## Work function, surface energy and density of states near the Fermi level for a set of films that contain tungsten

Below are the work function, surface energy and density of states near the Fermi level of 12 films that contain tungsten, all calculated in GPAW at the PBE level.

| crystal | crystal structure | film | work function (eV) | surface energy (J/m²) | DOS within 0.2 eV of the Fermi level (states/eV per atom) |
|---|---|---|---|---|---|
| W2Mo3(100) | C2/m | 19.4 Å | 4.10 | 3.012 | 0.68 |
| W2MoSi6(010) | Fmmm | 11.8 Å | 4.48 | 2.430 | 0.47 |
| WMoC(001) | P2_1/c | 9.1 Å | 4.26 | 3.236 | 0.64 |
| TiVW2N2(100) | Imm2 | 6.3 Å | 3.94 | 1.946 | 0.75 |
| WMoSi4(100) | Cmmm | 9.1 Å | 4.29 | 2.208 | 0.49 |
| Ta4WC5(100) | I4/m | 10.6 Å | 3.89 | 1.945 | 0.33 |
| TiW5(010) | Cmmm | 13.5 Å | 4.84 | 3.153 | 0.65 |
| WMo(110) | P4/mmm | 4.5 Å | 4.47 | 2.895 | 0.97 |
| W4BO(100) | I-4m2 | 4.4 Å | 4.18 | 1.854 | 0.64 |
| W2SiGe3(010) | Amm2 | 4.7 Å | 4.74 | 1.629 | 0.62 |
| Ta3WO8(010) | Cmmm | 10.6 Å | 4.34 | 1.275 | 0.54 |
| WC(10-10) | NiAs type | 5.1 Å | 4.72 | 2.616 | 0.75 |

Here work function and surface energy vary without a clear connection. Similar in work function, at 4.26 eV and 4.29 eV, WMoC(001) and WMoSi4(100) differ clearly in surface energy, at 3.236 J/m² and 2.208 J/m².